Point defects in crystals that contain silicon compared by change in volume per atom and distance to the site's neighbours

The change in volume per atom and distance to the site's neighbours of 11 point defects in crystals that contain silicon were calculated with PET-OMAD-S in UPET and are gathered in the table that follows.

```
crystal    crystal structure                      defect  change in volume (%)  mean distance to neighbours (Å)
Ta2Si                 I4/mcm                      25% Sn                 5.359                           2.7390
Si4Ge                   R-3m  Mg-doped, cell of 30 atoms                 1.783                           2.5448
HfTiSi4                 Amm2                    12.5% Al                 1.274                           2.6688
SrSi2                 P4_132                    12.5% Ba                 1.132                           3.3087
Ti3Ta2Si3               Ama2                    12.5% Sc                 0.944                           3.0398
TiSi                    Cmmm                    6.25% Ge                 0.668                           2.7497
Ba3Al2Si2               Immm                      25% Ge                 0.543                           2.5640
Si2Ge3C                 P3m1                    8.33% Al                 0.276                           2.3672
SiGe2C                    Cm                    6.25% Ga                -0.557                           2.2422
SiC                      R3m                     14.3% N                -0.791                           1.8974
Si5Ge3                    Cm   B-doped, cell of 32 atoms                -2.966                           2.0588
```

Crystals with a larger change in volume per atom tend to have a larger distance to the site's neighbours as well, though the trend is not strict. Among the crystals that break the pattern are Mg-doped Si4Ge and TiSi with 6.25% Ge, where a larger change in volume per atom for Mg-doped Si4Ge (1.783 % against 0.668 %) goes with a smaller distance to the site's neighbours (2.5448 Å against 2.7497 Å).